Crystals that contain aluminium: net spin moments per atom

The net spin moments per atom given here for 17 crystals that contain aluminium were calculated, with WC as the method and FLEUR MaX-R8.1 as the code. We did not relax the structures with the same method: that step was done with PBEsol. The mean atomic mass is listed for reference and follows from the formula, not from any calculation.

| crystal | structure | net moment per atom (μB) | mean atomic mass (u) |
|---|---|---|---|
| AlFe2W | Heusler | 0.218 | 80.6 |
| Al3CoNiCu | Pm | 0.070 | 43.7 |
| Al3Fe2 | I4/mmm | 0.029 | 38.5 |
| MnAlNi2 | P4/mmm | 1.047 | 49.8 |
| V2Zn3Al3 | C222 | 0.000 | 47.4 |
| AlNiRhRu | F-43m | 0.135 | 72.4 |
| AlCo4Ni2Pt | R-3m | 0.843 | 71.9 |
| AlCoCu | Imma | 0.292 | 49.8 |
| MnAl4Ni3 | P4/mmm | 0.241 | 42.4 |
| CrAl2N3 | Pmmn | 0.407 | 24.7 |
| Al3CoNiRh | Immm | 0.091 | 50.2 |
| AlFe2Mo | Heusler | 0.199 | 58.7 |
| MnAl3Ni4 | Im-3m | 0.481 | 46.3 |
| AlCoRh | Pmmm | 0.676 | 62.9 |
| LaAl2FeO6 | Fm-3m | 0.496 | 34.5 |
| MnZn2Al2Ni3 | P4/mmm | 0.291 | 52.0 |
| Mn3Al5Cu3Hg | P4mm | 0.541 | 57.6 |

The net spin moment per atom ranges from 0.000 μB for V2Zn3Al3 to 1.047 μB for MnAlNi2. In this table, the net spin moment per atom and the mean atomic mass show no clear relation.